For 6 point defects in crystals that contain cobalt, the density of states near the Fermi level, defect formation energy and maximum shift of a host atom were calculated with CP2K at the LDA level and are given in the table.

```json
[
  {"crystal": "CoSi2", "crystal structure": "fluorite", "defect": "Si interstitial, cell of 25 atoms", "DOS within 0.4 eV of the Fermi level (states/eV per atom)": 0.21, "defect formation energy (eV)": 3.0, "max. shift of a host atom (Å)": 1.89},
  {"crystal": "Al3Co", "crystal structure": "P4/mmm", "defect": "Co vacancy, cell of 31 atoms", "DOS within 0.4 eV of the Fermi level (states/eV per atom)": 0.46, "defect formation energy (eV)": 1.5, "max. shift of a host atom (Å)": 0.14},
  {"crystal": "CoNiSi4", "crystal structure": "R-3m", "defect": "Si-on-Co antisite, cell of 24 atoms", "DOS within 0.4 eV of the Fermi level (states/eV per atom)": 0.26, "defect formation energy (eV)": 3.8, "max. shift of a host atom (Å)": 0.12},
  {"crystal": "Zr4Co7Si6", "crystal structure": "Im-3m", "defect": "Si-on-Co antisite (6-fold site), cell of 34 atoms", "DOS within 0.4 eV of the Fermi level (states/eV per atom)": 0.63, "defect formation energy (eV)": 2.9, "max. shift of a host atom (Å)": 0.08},
  {"crystal": "CoNi3Si8", "crystal structure": "Pm-3m", "defect": "Si vacancy, cell of 23 atoms", "DOS within 0.4 eV of the Fermi level (states/eV per atom)": 0.25, "defect formation energy (eV)": 1.8, "max. shift of a host atom (Å)": 0.08},
  {"crystal": "Zr4Co7Ge6", "crystal structure": "Im-3m", "defect": "Co vacancy (6-fold site), cell of 33 atoms", "DOS within 0.4 eV of the Fermi level (states/eV per atom)": 0.55, "defect formation energy (eV)": 2.1, "max. shift of a host atom (Å)": 0.01}
]
```

The defect formation energy ranges from 1.5 eV for the Co vacancy in Al3Co to 3.8 eV for the Si-on-Co antisite in CoNiSi4. A clear trend of the defect formation energy with the maximum shift of a host atom is not found for these crystals.